# Results for films that contain palladium: mean nearest-neighbour distance and surface energy

I ran MACE-MPA-0 calculations in MACE 0.3.16 for 13 films that contain palladium, and the table gives their mean nearest-neighbour distance and surface energy.

```
crystal	crystal structure	film	mean nearest-neighbour distance (Å)	surface energy (J/m²)
LaPd2Sb2(100)	P4/nmm	9.3 Å	2.75	0.68
PdPt(110)	P4/mmm	5.8 Å	2.75	1.81
AuPdSn2(11-20)	P-3m1	4.2 Å	2.70	0.62
FePd3(110)	Pmmm	8.9 Å	2.68	1.41
FePd(11-20)	R-3m	8.1 Å	2.58	1.68
AlPd(110)	P2_13	6.9 Å	2.54	1.58
CoNiPd2(110)	Pmm2	8.5 Å	2.49	1.52
Fe2PdRu(110)	P4/mmm	4.2 Å	2.49	1.69
CoPd(11-20)	R-3m	4.0 Å	2.48	1.76
Ni3Pd2(100)	C2/m	3.7 Å	2.48	1.76
PdSi(001)	P2_13	4.8 Å	2.47	0.66
Co6Pd(100)	C2/m	3.9 Å	2.38	2.58
GaNiPdAs(100)	Pmn2_1	3.5 Å	2.34	0.83
```

The mean nearest-neighbour distance hardly differs between CoPd(11-20) (2.48 Å) and PdSi(001) (2.47 Å), while the surface energy does: 1.76 J/m² against 0.66 J/m². There is no clear trend linking the mean nearest-neighbour distance to the surface energy in these results.